The table below lists effective electron mass and minimum direct gap for 10 crystals that contain strontium. All values were calculated with PBE in FLEUR. Structural relaxation was done separately, with PBEsol.

| crystal | structure | electron mass (mₑ) | minimum direct gap (eV) |
|---|---|---|---|
| NaSrIn3P4 | P-43m | 0.1 | 0.4 |
| KSrIn3P4 | P-43m | 0.1 | 0.4 |
| SrMgGe | half-Heusler | 0.1 | 0.9 |
| BaSrH4 | P4/mmm | 0.5 | 1.1 |
| SrSn2PbO6 | P4/mmm | 0.2 | 2.4 |
| SrHf2PbO6 | Fm-3m | 0.4 | 3.3 |
| BaSrHf2O6 | Cmmm | 0.5 | 3.8 |
| Sr2HfSnO6 | C2/m | 0.4 | 4.3 |
| Sr2HfGeO6 | Fm-3m | 0.4 | 4.7 |
| BaSrF4 | P4/mmm | 0.6 | 6.8 |

For the 4 crystals that contain hafnium, the minimum direct gap averages 4.0 eV. The other crystals average 2.0 eV. As a general tendency, the minimum direct gap is larger in crystals whose effective electron mass is larger. The trend does not hold for BaSrH4 and Sr2HfSnO6. Although BaSrH4 has the larger effective electron mass (0.5 mₑ versus 0.4 mₑ), its minimum direct gap of 1.1 eV is smaller than the 4.3 eV of Sr2HfSnO6.